Calculated with PBE in Quantum ESPRESSO, the maximum atomic spin moment and gap between filled and empty levels of 12 nitrogen interstitials in crystals that contain nitrogen are collected in the table below.

| crystal | crystal structure | defect | max. spin moment of an atom (μB) | gap between filled and empty levels (eV) |
|---|---|---|---|---|
| ScN | I4/mmm | N interstitial, −3% biaxial strain in the (001) plane, cell of 33 atoms | 0.113 | 0.00 |
| Al3InN4 | P-43m | N interstitial, cell of 33 atoms | 0.207 | 0.76 |
| Ge3N4 | I-43d | N interstitial, cell of 29 atoms | 0.209 | 0.22 |
| Si3N4 | I-43d | N interstitial, cell of 29 atoms | 0.212 | 0.55 |
| Si2GeN4 | Pm | N interstitial, cell of 29 atoms | 0.216 | 0.80 |
| AlGaIn2N4 | Pm | N interstitial, cell of 33 atoms | 0.223 | 0.00 |
| GaInN2 | P3m1 | N interstitial, cell of 37 atoms | 0.272 | 0.00 |
| InAlN2 | P3m1 | N interstitial, cell of 37 atoms | 0.301 | 0.37 |
| AlGa2N3 | P3m1 | N interstitial, cell of 37 atoms | 0.301 | 0.58 |
| Al2Ga3InN6 | P3m1 | N interstitial, cell of 37 atoms | 0.301 | 0.44 |
| Al2GaBN4 | Aem2 | N interstitial, cell of 33 atoms | 0.325 | 1.08 |
| AlGa3In4N8 | P-4 | N interstitial, cell of 33 atoms | 0.328 | 0.00 |

Gap between filled and empty levels and maximum atomic spin moment do not appear to be related in any clear way here.